The table below lists the maximum atomic spin moment and band gap of 6 crystals of space group R3m, as I calculated them with mBJ in VASP 6.6.1. I had relaxed the crystal structures with PBE before these calculations.

\begin{tabular}{lrr}
\hline
crystal & max. spin moment of an atom (μB) & band gap (eV) \\
\hline
Mn3CdTe4 & 4.5 & 0.750 \\
Fe3PO7 & 4.2 & 2.152 \\
KCrSeS & 2.9 & 2.044 \\
LiCrSeS & 2.8 & 1.531 \\
NaCrSeS & 2.8 & 1.858 \\
CrAgSeS & 2.8 & 1.203 \\
\hline
\end{tabular}

I see no clear relation between the band gap and the maximum atomic spin moment in this table.